**Point defects in crystals that contain germanium: distance to the site's neighbours and density of states near the Fermi level**

The table below lists the distance to the site's neighbours and density of states near the Fermi level of 11 point defects in crystals that contain germanium, calculated at the PBE level with CP2K.

```json
[
  {"crystal": "MoGe2", "crystal structure": "Pnma", "defect": "6.25% Sb", "mean distance to neighbours (Å)": 2.90, "DOS within 0.4 eV of the Fermi level (states/eV per atom)": 0.176},
  {"crystal": "Hf4Co7Ge6", "crystal structure": "Im-3m", "defect": "25% Zr", "mean distance to neighbours (Å)": 2.81, "DOS within 0.4 eV of the Fermi level (states/eV per atom)": 0.507},
  {"crystal": "Si4GeSn3", "crystal structure": "P2", "defect": "12.5% Bi", "mean distance to neighbours (Å)": 2.80, "DOS within 0.4 eV of the Fermi level (states/eV per atom)": 0.187},
  {"crystal": "NiPdSiGe", "crystal structure": "Pmm2", "defect": "25% Sn", "mean distance to neighbours (Å)": 2.75, "DOS within 0.4 eV of the Fermi level (states/eV per atom)": 0.325},
  {"crystal": "WSiGe", "crystal structure": "Pmmn", "defect": "12.5% Zr", "mean distance to neighbours (Å)": 2.73, "DOS within 0.4 eV of the Fermi level (states/eV per atom)": 0.265},
  {"crystal": "GeSn7", "crystal structure": "P-43m", "defect": "P-doped, cell of 32 atoms", "mean distance to neighbours (Å)": 2.73, "DOS within 0.4 eV of the Fermi level (states/eV per atom)": 0.132},
  {"crystal": "Si4Ge3C", "crystal structure": "Amm2", "defect": "S-doped, cell of 32 atoms", "mean distance to neighbours (Å)": 2.70, "DOS within 0.4 eV of the Fermi level (states/eV per atom)": 0.105},
  {"crystal": "Ge7Sn", "crystal structure": "Amm2", "defect": "7.14% As", "mean distance to neighbours (Å)": 2.60, "DOS within 0.4 eV of the Fermi level (states/eV per atom)": 0.159},
  {"crystal": "Ru5Si4Ge", "crystal structure": "R-3m", "defect": "25% Al", "mean distance to neighbours (Å)": 2.58, "DOS within 0.4 eV of the Fermi level (states/eV per atom)": 0.223},
  {"crystal": "SiGe4C5", "crystal structure": "Cm", "defect": "Bi-doped, cell of 30 atoms", "mean distance to neighbours (Å)": 2.32, "DOS within 0.4 eV of the Fermi level (states/eV per atom)": 0.101},
  {"crystal": "Si2GeC", "crystal structure": "Pmn2_1", "defect": "25% B", "mean distance to neighbours (Å)": 2.00, "DOS within 0.4 eV of the Fermi level (states/eV per atom)": 0.098}
]
```

Of the crystals listed, MoGe2 with 6.25% Sb has the largest distance to the site's neighbours (2.90 Å) and Si2GeC with 25% B the smallest (2.00 Å). The data suggest that the density of states near the Fermi level is generally higher for crystals with a larger distance to the site's neighbours. P-doped GeSn7 and Ru5Si4Ge with 25% Al are an exception: the distance to the site's neighbours of P-doped GeSn7 is larger (2.73 Å against 2.58 Å), but its density of states near the Fermi level of 0.132 states/eV per atom is lower than that of Ru5Si4Ge with 25% Al (0.223 states/eV per atom). NiPdSiGe with 25% Sn and P-doped GeSn7 have nearly the same distance to the site's neighbours (2.75 Å and 2.73 Å) but clearly different densities of states near the Fermi level (0.325 states/eV per atom and 0.132 states/eV per atom).